**Table of crystals that contain tungsten with minimum direct gaps**

This table holds minimum direct gaps of 10 crystals that contain tungsten. None of it is measured. I calculated everything with PBE0@PBE in GPAW 26.7.0. The geometries come from an earlier rev-vdW-DF2 relaxation. Unlike the other columns, the mean atomic mass needs no calculation. The formula gives it.

```
crystal	mean atomic mass (u)	minimum direct gap (eV)
W4Te7Se (P3m1)	142	1.8
WMoTe3Se (P3m1)	124	1.9
WMoTe3Se (Pm)	124	2.0
WMo3Te8 (P-6m2)	124	2.1
W3MoSe8 (Pmm2)	107	2.2
WMoS4 (Cc)	68	2.4
W3MoSe3S5 (Pm)	87	2.5
WSe2 (R3m)	114	2.7
WMoO6 (Amm2)	47	3.1
HgWSO6 (P-42_1m)	57	4.0
```

The mean atomic mass and the minimum direct gap tend to move in opposite directions here. One exception: WSe2 has a higher mean atomic mass than WMoS4, 114 u against 68 u, but its minimum direct gap is larger, 2.7 eV against 2.4 eV. HgWSO6 has the largest minimum direct gap in the table, 4.0 eV. W4Te7Se has the smallest, 1.8 eV.